Formation energy, volume per atom and band gap of crystals of space group Pm-3m that contain fluorine

This section looks at 8 crystals of space group Pm-3m that contain fluorine. For each of them, the formation energy, volume per atom and band gap were calculated with PBEsol, using VASP 6.6.1.

| crystal | formation energy (eV/atom) | volume per atom (Å³) | band gap (eV) |
|---|---|---|---|
| NaAg3F4 | −1.3083 | 14.277 | 0.000 |
| Cd3PbF8 | −2.2083 | 13.993 | 2.702 |
| Sn3PbF8 | −2.2403 | 16.428 | 3.156 |
| Na4I3F | −1.5493 | 29.530 | 3.695 |
| Rb4IF3 | −2.1570 | 32.481 | 4.269 |
| Na4IF3 | −2.0449 | 19.797 | 4.497 |
| Rb4Cl3F | −2.0943 | 32.649 | 4.532 |
| Rb3NaF4 | −2.6037 | 20.401 | 5.033 |

Among these crystals, the volume per atom is largest for Rb4Cl3F (32.649 Å³) and smallest for Cd3PbF8 (13.993 Å³). Crystals with a larger volume per atom mostly have a larger band gap as well, although this is a tendency and not a strict rule. Na4I3F and Na4IF3 go against this tendency. Na4I3F has the larger volume per atom of the two (29.530 Å³ against 19.797 Å³), but its band gap (3.695 eV) is smaller than that of Na4IF3 (4.497 eV). A mean volume per atom of 28.510 Å³ is found for the 3 crystals that contain rubidium, while the other crystals have a mean of 18.805 Å³.